Values of volume per atom and lattice parameter c for crystals of space group R-3m that contain selenium

We calculated the volume per atom and lattice parameter c of 6 crystals of space group R-3m that contain selenium with PBE+D4, using VASP, and collected the results in this table.

| crystal | volume per atom (Å³) | c (Å) |
|---|---|---|
| As2Se3 | 22.38 | 27.264 |
| In2Se3 | 24.93 | 27.290 |
| Sb2Se3 | 26.25 | 28.092 |
| Sb2TeSe2 | 27.84 | 28.568 |
| Bi2Se3 | 28.14 | 28.384 |
| Bi2Te2Se | 31.67 | 29.732 |

Crystals with a larger lattice parameter c tend to have a larger volume per atom as well. Compare Sb2TeSe2 with Bi2Se3. Although the lattice parameter c of Sb2TeSe2 is larger (28.568 Å against 28.384 Å), its volume per atom is smaller, at 27.84 Å³ against 28.14 Å³. At 31.67 Å³, the volume per atom of Bi2Te2Se is the largest volume per atom here. The smallest volume per atom is that of As2Se3, at 22.38 Å³.